## Results for crystals that contain gallium: elastic constant C12, elastic constant C44, Poisson's ratio and Debye temperature

For 14 crystals that contain gallium, the elastic constant C12, elastic constant C44, Poisson's ratio and Debye temperature were calculated in SevenNet at the SevenNet-l3i5+D3(BJ) level and are listed in the table.

<table>
<tr><th>crystal</th><th>structure</th><th>C12 (GPa)</th><th>C44 (GPa)</th><th>Poisson's ratio</th><th>elastic Debye temperature (K)</th></tr>
<tr><td>Sr3TaGa3Si2O14</td><td>P321</td><td>65.32</td><td>49.43</td><td>0.30</td><td>421</td></tr>
<tr><td>GaInP2</td><td>P3m1</td><td>39.10</td><td>27.19</td><td>0.28</td><td>315</td></tr>
<tr><td>Ga2InCuO4</td><td>P-6m2</td><td>67.92</td><td>20.30</td><td>0.31</td><td>406</td></tr>
<tr><td>GaIn4P5</td><td>I-4</td><td>38.20</td><td>41.36</td><td>0.26</td><td>314</td></tr>
<tr><td>YGaO3</td><td>R32</td><td>141.25</td><td>57.07</td><td>0.33</td><td>481</td></tr>
<tr><td>ZnGaTlO4</td><td>R3m</td><td>120.50</td><td>44.41</td><td>0.37</td><td>340</td></tr>
<tr><td>ScAlGa2S6</td><td>R3</td><td>78.17</td><td>24.34</td><td>0.36</td><td>352</td></tr>
<tr><td>Al5GaN6</td><td>R3</td><td>142.89</td><td>104.15</td><td>0.26</td><td>822</td></tr>
<tr><td>ScGaIn4N6</td><td>P3</td><td>114.40</td><td>46.58</td><td>0.34</td><td>388</td></tr>
<tr><td>AlGaO3</td><td>R32</td><td>164.42</td><td>99.04</td><td>0.28</td><td>735</td></tr>
<tr><td>AlGaCu2O4</td><td>P-3m1</td><td>79.95</td><td>29.78</td><td>0.33</td><td>514</td></tr>
<tr><td>GaAgTe2</td><td>I-42d</td><td>38.76</td><td>7.47</td><td>0.41</td><td>131</td></tr>
<tr><td>BaGaBH2O3</td><td>P6_3/m</td><td>68.99</td><td>30.21</td><td>0.35</td><td>333</td></tr>
<tr><td>ScGa2InO6</td><td>P-3m1</td><td>143.32</td><td>94.61</td><td>0.31</td><td>536</td></tr>
</table>

Sorting by Debye temperature roughly sorts by elastic constant C12 too: a higher Debye temperature mostly goes with a higher elastic constant C12. Sr3TaGa3Si2O14 goes against this tendency. Its Debye temperature is higher than that of ZnGaTlO4 (421 K against 340 K), yet its elastic constant C12 is lower (65.32 GPa against 120.50 GPa). The highest elastic constant C12 in the table belongs to AlGaO3 (164.42 GPa), the lowest to GaIn4P5 (38.20 GPa).